The table lists the band gap, volume per atom and density of 9 crystals of two elements, calculated with r2SCAN+D4 in the unnamed plane-wave code. Mean atomic masses are taken from the formulas, while all other values are calculated.

```
crystal             mean atomic mass (u)  band gap (eV)  volume per atom (Å³)  density (g/cm³)
Li3N (P6/mmm)                       8.71            1.5                10.792            1.340
NaF (rock salt)                    20.99            7.3                12.057            2.891
GaS (P6_3/mmc)                     50.89            1.9                21.627            3.908
ZnSe (R3m)                         72.18            2.0                22.493            5.328
CdSe (zinc blende)                 95.69            1.1                28.515            5.573
CdSe (P4/nmm)                      95.69            1.4                25.063            6.340
InSe (C2/m)                        96.90            1.4                27.255            5.903
Bi2Te3 (R3m)                      160.15            0.6                35.739            7.441
HgTe (P3_221)                     164.09            0.8                31.471            8.659
```

The band gap ranges from 0.6 eV for Bi2Te3 to 7.3 eV for NaF. Where the volume per atom is larger, the band gap is usually smaller. ZnSe has a larger volume per atom than Li3N (22.493 Å³ against 10.792 Å³), yet its band gap is larger: 2.0 eV against 1.5 eV.